Calculated density of states near the Fermi level, minimum optical phonon frequency, volume per atom and maximum zone-centre phonon frequency without LO shift of crystals that contain tin

The table lists density of states near the Fermi level, minimum optical phonon frequency, volume per atom and maximum zone-centre phonon frequency without LO shift for 13 crystals that contain tin. All values were calculated with r2SCAN in the unnamed code.

| crystal | structure | DOS within 0.2 eV of the Fermi level (states/eV per atom) | min. optical phonon at Γ (cm⁻¹) | volume per atom (Å³) | max. phonon at Γ, no LO shift (cm⁻¹) |
|---|---|---|---|---|---|
| CoCuAgSn | Pmmm | 0.63 | 74.2 | 14.76 | 210.2 |
| LiCo2Sn | Heusler | 0.47 | 207.8 | 12.68 | 431.6 |
| CoSn2 | I4/mcm | 0.45 | 98.7 | 18.01 | 226.1 |
| CuSn4 | Ccce | 0.40 | 36.1 | 23.97 | 150.2 |
| AuPdSnSb | P3m1 | 0.38 | 62.0 | 21.78 | 179.0 |
| Zr2SnC | P6_3/mmc | 0.37 | 68.3 | 18.07 | 550.5 |
| CuPdSn2 | P-3m1 | 0.32 | 116.4 | 19.33 | 215.3 |
| Hg2SnS3 | P-3m1 | 0.21 | -38.9 | 21.89 | 204.9 |
| GeSn2C | P3m1 | 0.16 | 51.8 | 22.01 | 531.5 |
| SiSnAs2 | I-42d | 0.09 | 48.1 | 24.33 | 389.3 |
| Ge3Sn | P3m1 | 0.05 | 47.7 | 25.82 | 271.3 |
| CdSnTeSe | P3m1 | 0.04 | 45.3 | 33.98 | 149.1 |
| Ge3Sn | P-4m2 | 0.03 | 66.9 | 25.78 | 263.1 |

Of all crystals listed, CoCuAgSn has the highest density of states near the Fermi level (0.63 states/eV per atom) and Ge3Sn (P-4m2) the lowest (0.03 states/eV per atom). A higher density of states near the Fermi level tends to go with a smaller volume per atom. This is a tendency, not a strict rule. CuSn4 and CuPdSn2 go against this tendency. CuSn4 has the higher density of states near the Fermi level of the two (0.40 states/eV per atom against 0.32 states/eV per atom). Yet its volume per atom is larger: 23.97 Å³ against 19.33 Å³. The 3 crystals that contain cobalt have a mean density of states near the Fermi level of 0.52 states/eV per atom. The others have a mean of 0.21 states/eV per atom.

In the table below, a phonon frequency with a minus sign is imaginary. The structure is then not stable in the form given. Whether every crystal here can be made is not shown by these calculations. Some are known only on paper.